## Calculated ionisation energy, band gap and electron affinity of sheets that contain selenium

For 8 sheets that contain selenium, the ionisation energy, band gap and electron affinity were calculated with rVV10, using VASP 6.6.1, and are collected in the table that follows. The crystal structures used here had previously been relaxed with PBE+D3(BJ).

```
crystal	form	ionisation energy (eV)	band gap (eV)	electron affinity (eV)
GeSnSe4	single layer	5.80	0.2	5.65
HfSe2	2 layers	5.52	0.4	5.12
MoSe2	5 layers	5.03	0.8	4.25
Hf2SeS3	single layer	6.05	0.8	5.21
Hf3SeS5	2 layers	6.13	0.9	5.26
Sn3Se2S4	single layer	6.22	0.9	5.33
GaInSe2	2 layers	5.66	1.0	4.62
ZnCd3Se4	2 layers	5.94	1.3	4.68
```

A larger electron affinity is generally accompanied by a higher ionisation energy in this table. The tendency does not hold in every case. Compare GeSnSe4 and Hf2SeS3: the former has the larger electron affinity (5.65 eV against 5.21 eV), but its ionisation energy is lower (5.80 eV against 6.05 eV).